Computed maximum atomic spin moment, degree of spin polarisation near the Fermi level and density of states near the Fermi level of crystals that contain iron

This memo covers 12 crystals that contain iron. For each one the table gives maximum atomic spin moment, degree of spin polarisation near the Fermi level and density of states near the Fermi level, as calculated with HSE06 in the unnamed code. All structures used here come from an earlier relaxation with r2SCAN.

```json
[
  {"crystal": "SrLaFe2O5 (P4/mmm)", "max. spin moment of an atom (μB)": 3.942, "degree of spin polarisation (%)": 100, "DOS within 0.2 eV of the Fermi level (states/eV per atom)": 0.064},
  {"crystal": "SrYFe2O5 (P4/mmm)", "max. spin moment of an atom (μB)": 3.924, "degree of spin polarisation (%)": 100, "DOS within 0.2 eV of the Fermi level (states/eV per atom)": 0.021},
  {"crystal": "FeNiPt2 (P4/mmm)", "max. spin moment of an atom (μB)": 3.736, "degree of spin polarisation (%)": 39, "DOS within 0.2 eV of the Fermi level (states/eV per atom)": 0.260},
  {"crystal": "Ba2FePbO6 (Fm-3m)", "max. spin moment of an atom (μB)": 3.658, "degree of spin polarisation (%)": 100, "DOS within 0.2 eV of the Fermi level (states/eV per atom)": 0.093},
  {"crystal": "FeCo4Ni4 (I4/mmm)", "max. spin moment of an atom (μB)": 3.333, "degree of spin polarisation (%)": 20, "DOS within 0.2 eV of the Fermi level (states/eV per atom)": 0.245},
  {"crystal": "Ba2FeBiO6 (Fm-3m)", "max. spin moment of an atom (μB)": 3.288, "degree of spin polarisation (%)": 59, "DOS within 0.2 eV of the Fermi level (states/eV per atom)": 0.105},
  {"crystal": "Fe3Pt (Cu3Au type)", "max. spin moment of an atom (μB)": 3.280, "degree of spin polarisation (%)": 76, "DOS within 0.2 eV of the Fermi level (states/eV per atom)": 0.680},
  {"crystal": "FeCo3Ge (Cmcm)", "max. spin moment of an atom (μB)": 3.256, "degree of spin polarisation (%)": 55, "DOS within 0.2 eV of the Fermi level (states/eV per atom)": 0.143},
  {"crystal": "Al3Fe4 (I4/mmm)", "max. spin moment of an atom (μB)": 2.944, "degree of spin polarisation (%)": 15, "DOS within 0.2 eV of the Fermi level (states/eV per atom)": 0.300},
  {"crystal": "FeSn (P6/mmm)", "max. spin moment of an atom (μB)": 2.929, "degree of spin polarisation (%)": 3, "DOS within 0.2 eV of the Fermi level (states/eV per atom)": 0.313},
  {"crystal": "GaFe3 (Cu3Au type)", "max. spin moment of an atom (μB)": 2.916, "degree of spin polarisation (%)": 46, "DOS within 0.2 eV of the Fermi level (states/eV per atom)": 0.444},
  {"crystal": "AlFe6SnC2 (Fm-3m)", "max. spin moment of an atom (μB)": 2.325, "degree of spin polarisation (%)": 65, "DOS within 0.2 eV of the Fermi level (states/eV per atom)": 0.251}
]
```

The density of states near the Fermi level is highest for Fe3Pt, at 0.680 states/eV per atom, and lowest for SrYFe2O5, at 0.021 states/eV per atom. Sorting by maximum atomic spin moment mostly sorts by density of states near the Fermi level in reverse: crystals with a larger maximum atomic spin moment generally show a lower density of states near the Fermi level. Compare Fe3Pt with AlFe6SnC2: Fe3Pt has the larger maximum atomic spin moment, 3.280 μB against 2.325 μB, and still its density of states near the Fermi level is higher, 0.680 states/eV per atom against 0.251 states/eV per atom. The maximum atomic spin moment hardly differs between FeCo4Ni4 (3.333 μB) and Fe3Pt (3.280 μB), while the density of states near the Fermi level clearly does (0.245 states/eV per atom and 0.680 states/eV per atom). Crystals that contain oxygen (4 of them) average 0.071 states/eV per atom in density of states near the Fermi level, compared with 0.330 states/eV per atom for the remainder.

Calculations like these do not tell us whether every one of these crystals can actually be made, and some exist only on paper.